## Table of electron affinity, ionisation energy and band gap for sheets that contain antimony

Listed here are 13 sheets that contain antimony with their electron affinity, ionisation energy and band gap, calculated at the PBE level using GPAW. Before these calculations, I relaxed the crystal structures with PBEsol.

```
crystal        electron affinity (eV)  ionisation energy (eV)  band gap (eV)
In2Sb4Te9                         4.7                     4.8            0.2
Sb2As2Te3S3                       4.3                     4.6            0.3
SbAsTe2S                          4.2                     4.7            0.5
BiSb3Te2Se2S2                     4.5                     5.1            0.6
Bi2Sb4Te9                         4.3                     5.0            0.7
Bi3SbTeSe5                        4.9                     5.7            0.8
BiSb3Se2S4                        5.1                     5.8            0.8
Sb2Se3                            4.3                     5.1            0.8
BiSbTe2S                          4.3                     5.1            0.8
Sc2Sb2Te3S3                       4.1                     5.0            0.9
HgSbSeS2                          4.8                     5.8            1.1
HgSbS3                            4.9                     6.2            1.3
YSbS3                             4.3                     6.2            1.9
```

Of the crystals in the table, YSbS3 has the largest band gap (1.9 eV) and In2Sb4Te9 the smallest (0.2 eV). The table shows a general trend of higher ionisation energies in crystals with larger band gaps. Sc2Sb2Te3S3 does not fit this tendency: its band gap is larger than that of BiSb3Te2Se2S2 (0.9 eV against 0.6 eV), yet its ionisation energy is lower (5.0 eV against 5.1 eV). The mean band gap is 0.6 eV for the 8 crystals that contain tellurium and 1.2 eV for the others.